## Calculated gap between filled and empty levels and maximum atomic spin moment of point defects in crystals that contain sodium

The table lists the gap between filled and empty levels and maximum atomic spin moment of 6 point defects in crystals that contain sodium, as calculated with LDA in SIESTA. All calculations use crystal structures that had previously been relaxed with PBEsol.

```
crystal    crystal structure                                      defect  gap between filled and empty levels (eV)  max. spin moment of an atom (μB)
Na3AlGeSe               Ima2  Na vacancy (6-fold site), cell of 23 atoms                                      0.00                               0.3
NaBiSe2                  R3m           Se interstitial, cell of 33 atoms                                      0.10                               0.9
Na2GeO3               Cmc2_1                   B-doped, cell of 36 atoms                                      0.45                               0.5
NaBH4               P4_2/nmc                 H vacancy, cell of 23 atoms                                      0.82                               0.5
NaNO3                   R-3c                 N vacancy, cell of 39 atoms                                      0.95                               0.4
NaI                rock salt            H interstitial, cell of 33 atoms                                      1.23                               0.5
```

Knowing the maximum atomic spin moment of a crystal in this table gives no clear indication of its gap between filled and empty levels. Among these crystals, the gap between filled and empty levels of the H interstitial in NaI is the largest, at 1.23 eV. That of the Na vacancy in Na3AlGeSe is the smallest, at 0.00 eV.